# Shear modulus, elastic constant C11 and mean nearest-neighbour distance: crystals that contain phosphorus

Below are 12 crystals that contain phosphorus, each with its shear modulus, elastic constant C11 and mean nearest-neighbour distance as calculated with PET-OMat-S in UPET 0.3.1.

```
crystal,structure,shear modulus (GPa),C11 (GPa),mean nearest-neighbour distance (Å)
Al4As3P,P3m1,41.4,128.70,2.443
AlSbPN,P3m1,19.6,124.46,2.137
Ru4GeP,P4mm,86.2,320.91,2.336
ScAlP2,R3m,16.7,98.45,2.433
CaFe2AsP,I4mm,61.5,214.95,2.397
Al7As5P2,R3m,41.4,133.73,2.438
InBAsP,R3m,41.9,114.65,2.156
Ta2NbP3,P-6,36.5,180.23,2.437
Ga7P5N2,R3m,50.2,150.29,2.211
AgPO3,R-3,48.1,319.62,1.854
LiBeP,P4/nmm,45.6,165.15,2.341
Rb4CuPBr3,P-6m2,5.3,15.25,3.136
```

- Crystals with a higher shear modulus mostly have a higher elastic constant C11 too.
- Compare InBAsP and Ta2NbP3. The shear modulus of InBAsP is higher, 41.9 GPa against 36.5 GPa, but its elastic constant C11 is lower: 114.65 GPa against 180.23 GPa.
- The elastic constant C11 ranges from 15.25 GPa for Rb4CuPBr3 up to 320.91 GPa for Ru4GeP.